# Table of volume per atom and lattice parameter c for crystals of space group P3 that contain oxygen

This page collects calculated volume per atom and lattice parameter c for 7 crystals of space group P3 that contain oxygen. The calculations were carried out in VASP 6.6.1 at the LDA level.

| crystal | volume per atom (Å³) | c (Å) |
|---|---|---|
| Cs4WTeO6 | 25.0 | 7.84 |
| Cs4WSeO6 | 24.5 | 7.87 |
| Cs4WSO6 | 23.9 | 7.89 |
| Rb4WSeO6 | 21.3 | 7.40 |
| TiSi3O8 | 17.4 | 8.87 |
| Si3SnO8 | 17.2 | 8.99 |
| Si3GeO8 | 16.0 | 8.75 |

- Among the listed crystals, the volume per atom is largest for Cs4WTeO6, at 25.0 Å³, and smallest for Si3GeO8, at 16.0 Å³.
- When the crystals are compared by lattice parameter c, those with the larger values are mostly found to have a smaller volume per atom.
- Cs4WSeO6 and Rb4WSeO6 go against this. Although the lattice parameter c of Cs4WSeO6 (7.87 Å) is larger than that of Rb4WSeO6 (7.40 Å), a larger volume per atom is obtained for Cs4WSeO6: 24.5 Å³ against 21.3 Å³.
- A steady rise in volume per atom is seen down the group: Cs4WSO6 23.9 Å³, Cs4WSeO6 24.5 Å³, Cs4WTeO6 25.0 Å³.